**Crystals of space group I-42d, computed median optical transition energy, effective electron mass and reflectance at 589 nm**

The table holds calculated median optical transition energy, effective electron mass and reflectance at 589 nm of 9 crystals of space group I-42d. Method: PBEsol. Program: VASP 6.6.1.

```
crystal  median optical transition energy (eV)  electron mass (mₑ)  reflectance at 589 nm (%)
CdSiAs2                                  3.241               0.050                       46.1
CdGeP2                                   3.512               0.075                       43.9
ZnSnP2                                   3.739               0.069                       43.6
MgSiAs2                                  3.859               0.345                       40.5
MgPbP2                                   2.623               0.059                       35.7
CuBSe2                                   4.488               0.422                       35.0
ScAgS2                                   4.288               0.839                       29.6
AlAgSe2                                  4.912               0.120                       26.2
AlCuS2                                   5.934               0.205                       25.3
```

The effective electron mass is largest for ScAgS2 (0.839 mₑ) and smallest for CdSiAs2 (0.050 mₑ). A higher median optical transition energy mostly goes with a larger effective electron mass.

AlCuS2 and ScAgS2 break the trend. The median optical transition energy is higher for AlCuS2 (5.934 eV) than for ScAgS2 (4.288 eV). The effective electron mass is smaller for AlCuS2 (0.205 mₑ) than for ScAgS2 (0.839 mₑ). The crystals that contain phosphorus number 3. Their effective electron mass is 0.068 mₑ on average, against 0.330 mₑ for the others.